The following 6 crystals that contain cadmium are shown with minimum direct gap, elastic constant C11, shear modulus and bulk modulus. The calculations used revPBE+D3(BJ) and were run in SIESTA 5.4.2.

```
crystal,minimum direct gap (eV),C11 (GPa),shear modulus (GPa),bulk modulus (GPa)
Al2CdS4 (spinel),2.7,107,31.55,89
Cd3Se2S (I-4m2),1.0,75,11.92,53
CdS (wurtzite),1.5,75,11.97,58
ZnCd2Te2Se (P3m1),0.7,70,11.95,49
CdSe (wurtzite),0.9,66,10.09,52
CdTe (wurtzite),1.0,57,9.91,45
```

Al2CdS4 has the largest minimum direct gap in the table, 2.7 eV. ZnCd2Te2Se has the smallest minimum direct gap, 0.7 eV. Where the minimum direct gap is larger, the bulk modulus is mostly higher as well. An exception is CdTe. It has a larger minimum direct gap than CdSe (1.0 eV and 0.9 eV), yet a lower bulk modulus (45 GPa and 52 GPa). Along CdS 1.5 eV, CdSe 0.9 eV, CdTe 1.0 eV, one element is replaced by the next one down its group. The minimum direct gap does not move the same way each time.